This section reports calculated values of the volume per atom and transverse speed of sound for 8 crystals that contain selenium. All calculations were carried out in UPET at the PET-OMAD-S level.

```json
[
  {"crystal": "Cd2HgSe2S", "structure": "Imm2", "volume per atom (Å³)": 27.2, "transverse speed of sound (km/s)": 1.53},
  {"crystal": "Pb3TeSe2", "structure": "P-3m1", "volume per atom (Å³)": 30.0, "transverse speed of sound (km/s)": 1.70},
  {"crystal": "MgSe", "structure": "R3m", "volume per atom (Å³)": 26.2, "transverse speed of sound (km/s)": 1.79},
  {"crystal": "In4Cu2AsPSe4", "structure": "C222", "volume per atom (Å³)": 25.0, "transverse speed of sound (km/s)": 2.03},
  {"crystal": "Zn4Te3Se", "structure": "Amm2", "volume per atom (Å³)": 26.6, "transverse speed of sound (km/s)": 2.04},
  {"crystal": "Li2TaNbSe6", "structure": "R-3", "volume per atom (Å³)": 20.8, "transverse speed of sound (km/s)": 2.36},
  {"crystal": "Mg6Te3Se2S", "structure": "P-62m", "volume per atom (Å³)": 22.5, "transverse speed of sound (km/s)": 2.39},
  {"crystal": "Be5CdSe6", "structure": "P3m1", "volume per atom (Å³)": 18.5, "transverse speed of sound (km/s)": 2.87}
]
```

The highest transverse speed of sound in the table belongs to Be5CdSe6 (2.87 km/s), whereas the lowest transverse speed of sound is found for Cd2HgSe2S (1.53 km/s). The transverse speed of sound and the volume per atom show a broad tendency to run in opposite directions. Crystals with a higher transverse speed of sound mostly have a smaller volume per atom. Against this tendency, Pb3TeSe2 has a higher transverse speed of sound than Cd2HgSe2S (1.70 km/s and 1.53 km/s) but a larger volume per atom (30.0 Å³ and 27.2 Å³).

Whether all of these crystals can actually be made is not addressed by calculations of this kind. Several exist only on paper.